For 7 crystals with the rock-salt structure we calculated the minimum direct gaps with revPBE, using FLEUR MaX-R8.1, and the results are collected in the table below. All structures were relaxed with r2SCAN before these calculations. Unlike the other columns, the mean atomic mass comes straight from the chemical formula and was not calculated.

```json
[
  {"crystal": "PbTe", "minimum direct gap (eV)": 0.852, "mean atomic mass (u)": 167},
  {"crystal": "PbSe", "minimum direct gap (eV)": 0.442, "mean atomic mass (u)": 143},
  {"crystal": "PbS", "minimum direct gap (eV)": 0.509, "mean atomic mass (u)": 120},
  {"crystal": "BaSe", "minimum direct gap (eV)": 2.317, "mean atomic mass (u)": 108},
  {"crystal": "SrSe", "minimum direct gap (eV)": 2.892, "mean atomic mass (u)": 83},
  {"crystal": "MgS", "minimum direct gap (eV)": 3.898, "mean atomic mass (u)": 28},
  {"crystal": "LiH", "minimum direct gap (eV)": 3.121, "mean atomic mass (u)": 4}
]
```

As a rule, though not in every case, the crystals with a larger minimum direct gap are those with a lower mean atomic mass. PbTe and PbSe go against this tendency: with a minimum direct gap of 0.852 eV, PbTe exceeds PbSe (0.442 eV) in this respect, yet its mean atomic mass, 167 u, is higher than that of PbSe, 143 u. Averaged over the 3 crystals that contain lead, the minimum direct gap is 0.601 eV, whereas the remaining crystals average 3.057 eV.